The minimum direct gap, volume per atom and density shown here for 15 crystals that contain indium were obtained by calculation, with RPBE+D3 as the method and GPAW as the program. The mean atomic mass is not a calculated result. It follows directly from the formula.

```
crystal,minimum direct gap (eV),mean atomic mass (u),volume per atom (Å³),density (g/cm³)
AlGaInP3 (Cm),1.65,51,22.433,3.756
GaIn2N3 (P-3m1),0.47,57,11.778,8.022
GaInP2 (R3m),0.69,62,23.527,4.349
GaInP2 (P-4m2),0.93,62,23.474,4.359
NaSrIn3P4 (P-43m),0.42,64,28.091,3.803
InP (wurtzite),0.70,73,26.108,4.636
InP (R-3m),0.68,73,26.236,4.614
InP (zinc blende),0.64,73,26.101,4.638
In2SeS (P-3m1),0.52,85,28.657,4.935
GaInSe2 (P6_3mc),0.39,86,27.793,5.115
InSe (P-6m2),0.30,97,30.301,5.310
InSe (R3m),0.30,97,30.181,5.331
GaInTeSe (R3m),0.40,98,30.711,5.287
GaInTe2 (P6_3mc),0.18,110,34.004,5.369
InTe (R3m),0.26,121,36.619,5.496
```

The minimum direct gap and the mean atomic mass tend to run against each other. Where the minimum direct gap is larger, the mean atomic mass is mostly lower. One exception is InP (wurtzite) compared with GaIn2N3. Although the minimum direct gap of InP (wurtzite) is larger, at 0.70 eV against 0.47 eV, its mean atomic mass of 73 u is higher than the 57 u of GaIn2N3.

Whether all of these crystals can be made is not something such calculations reveal. Some of them exist only on paper.